### Band gap and effective electron mass for crystals of space group P4mm

The table below lists the band gap and effective electron mass of 9 crystals of space group P4mm, calculated with LDA in GPAW 26.7.0. Structural relaxation preceded the calculations and was done with rev-vdW-DF2. The mean atomic mass is not a result of the calculations but follows directly from the formula.

```
crystal      band gap (eV)  mean atomic mass (u)  electron mass (mₑ)
SnPbO3                0.96                  74.8               0.254
GePbO2                0.98                  78.0               0.287
HfPbO3                2.18                  86.7               0.309
PbZrO3                2.11                  69.3               0.326
ZnGe2Sn3O6            1.28                  55.2               0.482
MgSn3O4               1.18                  55.6               0.492
ZnSn3O4               1.18                  60.7               0.564
Zn2Ge3Sn3O8           0.84                  52.0               0.664
Zn2GePbO4             1.14                  59.3               0.720
```

On the whole, the effective electron mass runs against the mean atomic mass, with a higher mean atomic mass usually accompanied by a smaller effective electron mass. One case against the tendency: HfPbO3, with a higher mean atomic mass than SnPbO3 (86.7 u against 74.8 u), has an effective electron mass of 0.309 mₑ, which is larger than the 0.254 mₑ of SnPbO3. A further exception is found for ZnSn3O4 and ZnGe2Sn3O6: ZnSn3O4 has the higher mean atomic mass (60.7 u against 55.2 u), yet its effective electron mass is larger, at 0.564 mₑ compared with 0.482 mₑ for ZnGe2Sn3O6.